**Computed volume per atom and density of crystals of space group Pmmm that contain oxygen**

The table lists the volume per atom and density of 21 crystals of space group Pmmm that contain oxygen, which we calculate with PET-MAD-S 1.6 in UPET. We take the mean atomic mass directly from the formula, not from the calculations.

```
crystal     volume per atom (Å³)  density (g/cm³)  mean atomic mass (u)
Si3GeO8                    8.177              4.8                    24
Mg3ZnO4                    9.393              4.5                    25
TiGeO4                     9.877              5.2                    31
Si2GeSnO8                  9.302              5.6                    31
ZrTiO4                    11.694              4.8                    34
Ge3SnO8                   10.043              6.4                    39
GeSnO4                    10.781              6.6                    43
Sr2InCu3O7                12.179              6.2                    46
GeSn3O8                   11.429              6.7                    46
Zr3HfO8                   10.891              7.4                    48
BaSrTiSnO6                13.056              6.2                    49
W2SiGeO8                  10.022              8.2                    50
Ba2YCu3O7                 13.236              6.4                    51
Ru3WO8                    10.667              8.0                    51
W3MoO12                   13.658              6.4                    52
BaCaZrHfO6                14.197              6.4                    54
Ba2LaCu3O7                13.719              6.7                    55
HfSn3O8                   12.205              7.5                    55
BaSrZrHfO6                14.392              6.8                    59
Hf3GeO8                   11.793              8.6                    61
HfTa3O8                   11.851              9.9                    71
```

The table shows a tendency for the mean atomic mass to increase with the volume per atom. ZrTiO4 departs from this tendency. Its volume per atom is larger than that of W2SiGeO8 (11.694 Å³ against 10.022 Å³), but its mean atomic mass is lower (34 u against 50 u). The largest value of the volume per atom belongs to BaSrZrHfO6 (14.392 Å³) and the smallest to Si3GeO8 (8.177 Å³).